**Computed density and band gap for a set of crystals that contain cadmium**

The table contains 9 crystals that contain cadmium. For each crystal it shows the density and band gap, calculated with PBE in GPAW 26.7.0.

```
crystal            density (g/cm³)  band gap (eV)
ZnCdP4 (F222)                 4.01           0.80
Cd6Se5S (P3m1)                5.26           0.57
Cd4TeSe3 (Pmm2)               5.44           0.35
Cd3Te2Se (P6_3mc)             5.51           0.29
Cd3Te2S (Cm)                  5.35           0.27
Li2ZnCd4Au (R3m)              8.15           0.00
Ba2CdOsO6 (Fm-3m)             7.53           0.00
CdH2 (fluorite)               5.74           0.00
CdPbH4 (P4/mmm)               7.09           0.00
```

Li2ZnCd4Au has the highest density, 8.15 g/cm³. ZnCdP4 has the lowest, 4.01 g/cm³. In general, the band gap is smaller where the density is higher, although there are exceptions. Compare Cd4TeSe3 and Cd3Te2S. Cd4TeSe3 has the higher density, 5.44 g/cm³ against 5.35 g/cm³. Its band gap, however, is larger: 0.35 eV against 0.27 eV.